## Calculated values of ionisation energy, electron affinity and band gap across films with (0001) faces

Below we give the ionisation energy, electron affinity and band gap for 7 films with (0001) faces, as calculated with AM05 in SIESTA. Before computing these values, we optimize the structures with PBEsol.

```
crystal	crystal structure	film	ionisation energy (eV)	electron affinity (eV)	band gap (eV)
In2O3(0001)	R-3c	9.7 Å	6.522	5.00	1.52
Al3GaO6(0001)	–	9 Å, Ga at the surface	6.348	2.26	4.09
Si3N4(0001)	P6_3/m	4.4 Å	5.761	4.55	1.21
Al2O3(0001)	–	9 Å, Al at the surface	6.688	1.63	5.06
CaSnO3(0001)	R-3	20.3 Å	4.060	0.94	3.12
Al3InO6(0001)	–	9 Å, In at the surface	4.478	2.21	2.27
Ga2O3(0001)	R-3c	4.5 Å	6.128	3.63	2.50
```

With 5.06 eV, Al2O3(0001) reaches the largest band gap of the set. Si3N4(0001) marks the other end with 1.21 eV. The electron affinity and the band gap run in opposite directions: where the electron affinity is larger, the band gap is usually smaller. The trend does not hold for In2O3(0001) and Si3N4(0001). Although the electron affinity of In2O3(0001) is larger (5.00 eV against 4.55 eV), its band gap is larger (1.52 eV against 1.21 eV). For the 3 entries that contain aluminium, the average band gap comes to 3.81 eV, while the remaining entries average 2.09 eV.